**Computed volume per atom and formation energy for crystals of space group Pnma**

The table lists the calculated volume per atom and formation energy of 10 crystals of space group Pnma, obtained with r2SCAN in the unnamed code.

| crystal | volume per atom (Å³) | formation energy (eV/atom) |
|---|---|---|
| YScO3 | 12.249 | −3.8678 |
| BaZrTe3 | 34.343 | −1.4801 |
| HfPtSi | 16.000 | −1.1635 |
| ZrRuSi | 16.124 | −0.9889 |
| Li2MgP | 16.810 | −0.5491 |
| PdSi | 14.763 | −0.5149 |
| CaPb2 | 30.940 | −0.4398 |
| CrP | 11.966 | −0.4320 |
| ThNi | 21.546 | −0.3924 |
| NiGe | 13.290 | −0.2641 |

In the table, the highest formation energy belongs to NiGe (−0.2641 eV/atom) and the lowest formation energy to YScO3 (−3.8678 eV/atom). No clear relation between formation energy and volume per atom appears in these data. CaPb2 and CrP have nearly the same formation energy (−0.4398 eV/atom and −0.4320 eV/atom) but clearly different values of volume per atom (30.940 Å³ and 11.966 Å³).